**Volume per atom and minimum optical phonon frequency of crystals of space group P-3m1**

For 17 crystals of space group P-3m1, the volume per atom and minimum optical phonon frequency given below were obtained from PBEsol calculations carried out in Quantum ESPRESSO.

```
crystal	volume per atom (Å³)	min. optical phonon at Γ (cm⁻¹)
MgBe2N2	7.58	323.1
Mg3P2	19.21	161.6
Y2O3	13.26	139.8
Hf2TiN3	10.72	113.9
Mg3As2	21.04	108.9
GaIn2N3	11.46	106.7
CuAgSn2	20.26	98.2
SrCa2Sb2	35.04	74.5
AlAuTe2	23.84	72.0
Sr2CaTe3	34.34	66.2
Mg2PbN2	14.41	63.6
SrZn2As2	21.76	61.2
RbAgBr2	29.81	54.8
RbAgCl2	26.21	53.5
CsRbBr2	43.08	46.1
Hf2As2S	21.43	39.9
Rb2PtC2	25.65	37.1
```

Volume per atom and minimum optical phonon frequency are negatively correlated in this set: crystals whose volume per atom is larger mostly have a lower minimum optical phonon frequency. Compared with Hf2As2S, SrCa2Sb2 combines a larger volume per atom (35.04 Å³ versus 21.43 Å³) with a higher minimum optical phonon frequency (74.5 cm⁻¹ versus 39.9 cm⁻¹), contrary to the tendency stated above. Among these crystals, CsRbBr2 has the largest volume per atom (43.08 Å³) and MgBe2N2 the smallest volume per atom (7.58 Å³).